In VASP, with PBE, the minimum direct gap, electron affinity and ionisation energy were calculated for 13 films that contain oxygen, and the table reports the results. Relaxation of the crystal structures had been done beforehand with r2SCAN.

```
crystal       crystal structure    film  minimum direct gap (eV)  electron affinity (eV)  ionisation energy (eV)
GeO2(100)                  Pbcn   8.6 Å                     2.11                     6.4                    8.37
MgSb2O6(100)           P4_2/mnm   9.4 Å                     1.86                     6.3                    8.16
TiO2(110)              P4_2/mnm  13.0 Å                     2.10                     5.2                    7.32
LuVO4(001)               I4_1/a  11.0 Å                     2.54                     4.8                    7.37
SiO2(0001)               P3_221   9.1 Å                     3.88                     4.5                    8.33
Nb2O5(010)                 Pmmn  12.9 Å                     2.27                     4.4                    5.79
ZrSO(101)                P4/nmm   9.3 Å                     1.40                     4.0                    5.40
NaNO2(010)                 Imm2   5.4 Å                     2.53                     3.9                    6.39
Ta2O5(010)                 Pmmn   6.5 Å                     2.98                     3.6                    5.58
ZrSiO4(110)            I4_1/amd   9.4 Å                     4.37                     3.5                    7.77
ZrO2(100)              P4_2/nmc   9.0 Å                     3.08                     2.1                    5.11
ZrHfO4(001)             P-42_1m  12.9 Å                     3.61                     2.1                    5.66
KClO3(11-20)                R3m   8.6 Å                     5.45                     1.1                    6.49
```

Of all entries, KClO3(11-20) shows the largest minimum direct gap and ZrSO(101) the smallest, with 5.45 eV and 1.40 eV respectively. Crystals with a larger minimum direct gap mostly have a smaller electron affinity. Compare GeO2(100) and ZrSO(101). Although the minimum direct gap of GeO2(100) is larger (2.11 eV against 1.40 eV), its electron affinity (6.4 eV) is larger than the 4.0 eV of ZrSO(101).